## Table of mean nearest-neighbour distance, lattice parameter b and lattice parameter c for crystals of space group Fmm2

For 7 crystals of space group Fmm2, the table gives the mean nearest-neighbour distance, lattice parameter b and lattice parameter c as we calculate them with PET-OMAD-S+D3(BJ), using UPET.

\begin{tabular}{lrrr}
\hline
crystal & mean nearest-neighbour distance (Å) & b (Å) & c (Å) \\
\hline
AlB7N8 & 1.47 & 12.645 & 8.96 \\
Mg2Cd2Te3Se & 2.64 & 8.921 & 12.46 \\
AlIn3Sb2As2 & 2.57 & 8.699 & 12.28 \\
Al3InSb2As2 & 2.52 & 8.431 & 11.90 \\
AlIn3As2P2 & 2.44 & 8.239 & 11.63 \\
AlGaIn2As2P2 & 2.42 & 8.086 & 11.49 \\
Al3InAs2P2 & 2.39 & 7.959 & 11.22 \\
\hline
\end{tabular}

AlB7N8 gives the smallest lattice parameter c we find in this table, 8.96 Å, while Mg2Cd2Te3Se gives the largest lattice parameter c, 12.46 Å. The order by lattice parameter c and the order by mean nearest-neighbour distance match for every crystal in the table.